The table below lists the formation energy, density and mean nearest-neighbour distance of 10 crystals of space group Pm. All values were calculated with PBEsol in the unnamed code.

| crystal | formation energy (eV/atom) | density (g/cm³) | mean nearest-neighbour distance (Å) |
|---|---|---|---|
| Al3In3S7 | −0.734 | 3.97 | 2.4214 |
| MgCd5Te6 | −0.453 | 5.50 | 2.8017 |
| TiNb2Al5Co4 | −0.300 | 6.18 | 2.5540 |
| Zr3CoNi4Si4 | −0.809 | 6.89 | 2.3871 |
| Ni6PdPtSi8 | −0.599 | 7.25 | 2.2942 |
| La2LuYO6 | −3.505 | 7.37 | 2.2534 |
| Bi4Te3Se3 | −0.254 | 7.87 | 2.8695 |
| Nb3PtSi4 | −0.501 | 8.08 | 2.4782 |
| Pb3C | 0.683 | 9.21 | 2.4816 |
| CoRu | 0.173 | 11.17 | 2.5162 |

Among these crystals the mean nearest-neighbour distance is largest for Bi4Te3Se3 and smallest for La2LuYO6, with values of 2.8695 Å and 2.2534 Å. The mean nearest-neighbour distance and the formation energy tend to go together here. Where the mean nearest-neighbour distance is larger, the formation energy is mostly higher as well. MgCd5Te6 and Pb3C show an exception. The mean nearest-neighbour distance is larger for MgCd5Te6 (2.8017 Å, against 2.4816 Å for Pb3C), yet the formation energy of MgCd5Te6 is lower: −0.453 eV/atom against 0.683 eV/atom.